The density of states near the Fermi level, volume per atom and maximum zone-centre phonon frequency without LO shift of 10 crystals of space group P4/mmm that contain indium are listed in the table below. All values were calculated with PBEsol in the unnamed plane-wave code.

```
crystal,DOS within 0.2 eV of the Fermi level (states/eV per atom),volume per atom (Å³),"max. phonon at Γ, no LO shift (cm⁻¹)"
In4AgAu,0.37,23.4,150.98
Al7In,0.39,17.4,297.01
Ba2InAsO6,0.04,13.5,717.58
Zr3AlIn2,0.75,20.4,300.45
Zr2TiIn,0.93,20.6,253.33
InCu2Au,0.27,15.0,191.87
In2Ir,0.29,20.0,203.03
In4NiAg,0.37,21.1,188.29
In4CoPd,0.61,20.2,195.73
LiInO,0.15,13.2,368.20
```

Values of the maximum zone-centre phonon frequency without LO shift range from 150.98 cm⁻¹ for In4AgAu to 717.58 cm⁻¹ for Ba2InAsO6. In most cases, the maximum zone-centre phonon frequency without LO shift is lower where the volume per atom is larger. An exception to this tendency is provided by Zr3AlIn2 and InCu2Au: Zr3AlIn2 has the larger volume per atom of the two (20.4 Å³ against 15.0 Å³), yet its maximum zone-centre phonon frequency without LO shift (300.45 cm⁻¹) is higher than that of InCu2Au (191.87 cm⁻¹).